The table below gives the density of states near the Fermi level, mean nearest-neighbour distance, formation energy and density for 6 crystals of two elements. All numbers come from PBEsol calculations run in ABINIT 10.8.3.

| crystal | DOS within 0.2 eV of the Fermi level (states/eV per atom) | mean nearest-neighbour distance (Å) | formation energy (eV/atom) | density (g/cm³) |
|---|---|---|---|---|
| TaPd2 (Immm) | 0.6 | 2.76 | -0.48 | 14.267 |
| ZnCu (CsCl type) | 0.2 | 2.52 | -0.10 | 8.715 |
| PdSn2 (fluorite) | 0.4 | 2.79 | -0.42 | 8.512 |
| CuSn2 (I4/mmm) | 0.4 | 2.84 | 0.06 | 7.978 |
| Ti2Cd (I4/mmm) | 0.7 | 2.80 | -0.10 | 6.535 |
| CaSi2 (I4_1/amd) | 0.3 | 2.55 | -0.42 | 2.666 |

The table spans values of the density of states near the Fermi level from 0.2 states/eV per atom to 0.7 states/eV per atom. The top value is found for Ti2Cd. The bottom value is found for ZnCu. When the mean nearest-neighbour distance is larger, the density of states near the Fermi level is usually higher too. Comparing CuSn2 and TaPd2 shows an exception. The mean nearest-neighbour distance is larger for CuSn2 (2.84 Å) than for TaPd2 (2.76 Å). The density of states near the Fermi level, however, is lower for CuSn2 (0.4 states/eV per atom) than for TaPd2 (0.6 states/eV per atom).